Table of minimum optical phonon frequency, lattice parameter a and formation energy for crystals with the half-Heusler structure

Calculated minimum optical phonon frequency, lattice parameter a and formation energy are given below for 7 crystals with the half-Heusler structure. All values were obtained with MACE-MPA-0 using MACE.

```
crystal  min. optical phonon at Γ (cm⁻¹)  a (Å)  formation energy (eV/atom)
NiSnC                              129.8  5.545                      1.1628
NiGeC                               30.3  5.184                      0.9267
NiSiC                             -128.9  4.999                      0.6965
NaZnN                              175.8  5.367                      0.2531
PtGeAs                             133.9  6.111                     -0.2797
ZrCoBi                             182.3  6.211                     -0.4148
ZrNiGe                             207.0  5.896                     -0.7435
```

Crystals with a higher formation energy generally have a lower minimum optical phonon frequency, though not without exception. NiSnC and NiSiC run against this trend. The formation energy of NiSnC is higher (1.1628 eV/atom versus 0.6965 eV/atom), while its minimum optical phonon frequency is higher (129.8 cm⁻¹ versus -128.9 cm⁻¹). Going down the group for one element, as in NiSiC -128.9 cm⁻¹, NiGeC 30.3 cm⁻¹, NiSnC 129.8 cm⁻¹, the minimum optical phonon frequency grows with each step. Where a phonon frequency is shown with a minus sign, it is imaginary, and the structure cannot be regarded as stable in this form.